Below are 11 crystals of three elements. For each one, SIESTA calculations at the BLYP level give the elastic constant C12, volume per atom and band gap shown.

| crystal | C12 (GPa) | volume per atom (Å³) | band gap (eV) |
|---|---|---|---|
| CaTiO3 (cubic perovskite) | 99.60 | 12.040 | 1.83 |
| SrTiO3 (cubic perovskite) | 95.94 | 12.591 | 1.77 |
| TaAgO3 (cubic perovskite) | 99.46 | 13.069 | 1.81 |
| KTaO3 (cubic perovskite) | 69.26 | 13.352 | 1.98 |
| BaTiO3 (cubic perovskite) | 96.36 | 13.524 | 1.68 |
| Mg3ZnN (Pm-3m) | 46.52 | 16.142 | 0.00 |
| Li4CdP2 (R-3m) | 11.00 | 20.288 | 0.91 |
| CaZrP2 (R-3m) | 37.66 | 22.274 | 0.00 |
| Sc2PBr3 (P4/mmm) | 27.26 | 26.728 | 0.00 |
| Cs2IF (P4/mbm) | 7.30 | 43.045 | 2.97 |
| Cs2HI (P4/mbm) | 6.36 | 45.530 | 3.20 |

As the elastic constant C12 rises, the volume per atom tends to fall. Compare TaAgO3 and SrTiO3: the elastic constant C12 is 99.46 GPa for TaAgO3 and 95.94 GPa for SrTiO3, while the volume per atom is 13.069 Å³ and 12.591 Å³. So TaAgO3 has the higher elastic constant C12 but a larger volume per atom. The series CaTiO3 99.60 GPa, SrTiO3 95.94 GPa, BaTiO3 96.36 GPa replaces one element by the next one down its group. The elastic constant C12 does not move in one direction throughout. The elastic constant C12 is highest for CaTiO3, at 99.60 GPa, and lowest for Cs2HI, at 6.36 GPa. The 5 crystals that contain oxygen have a mean elastic constant C12 of 92.12 GPa. The others average 22.68 GPa.

BLYP tends to underestimate band gaps compared with measurements.